Using PBEsol in GPAW, we calculated the formation energy, bulk modulus and mean nearest-neighbour distance of 10 crystals that contain phosphorus, and the results are listed below.

| crystal | formation energy (eV/atom) | bulk modulus (GPa) | mean nearest-neighbour distance (Å) |
|---|---|---|---|
| Al3AsP2 (Cc) | −0.527 | 82 | 2.3844 |
| Al3AsP2 (I-4m2) | −0.523 | 82 | 2.3913 |
| Al2AsP (P-4m2) | −0.499 | 79 | 2.4019 |
| Sr2Ca2AsPBr2 (I4/mmm) | −1.530 | 42 | 2.9916 |
| Ta2AsP (Imm2) | −0.809 | 206 | 2.5382 |
| Cd2PI (P3m1) | −0.263 | 28 | 2.5878 |
| Zn2Si2As3P (C2) | −0.202 | 80 | 2.3270 |
| Mg2SiPbP4 (I-4) | −0.253 | 63 | 2.3686 |
| KHfPBr2 (P-6m2) | −1.218 | 41 | 2.7102 |
| AlIn3P4 (P-43m) | −0.305 | 73 | 2.4440 |

There is a general tendency for the mean nearest-neighbour distance to be smaller in crystals whose formation energy is higher. Exceptions exist. For Cd2PI, the formation energy is −0.263 eV/atom and the mean nearest-neighbour distance 2.5878 Å, for Al3AsP2 (Cc) they are −0.527 eV/atom and 2.3844 Å, so the formation energy of Cd2PI is higher while its mean nearest-neighbour distance is larger. The table spans mean nearest-neighbour distance values from 2.3270 Å for Zn2Si2As3P up to 2.9916 Å for Sr2Ca2AsPBr2. Keep in mind that a calculation like this cannot show whether each crystal can be made. Some are known only on paper.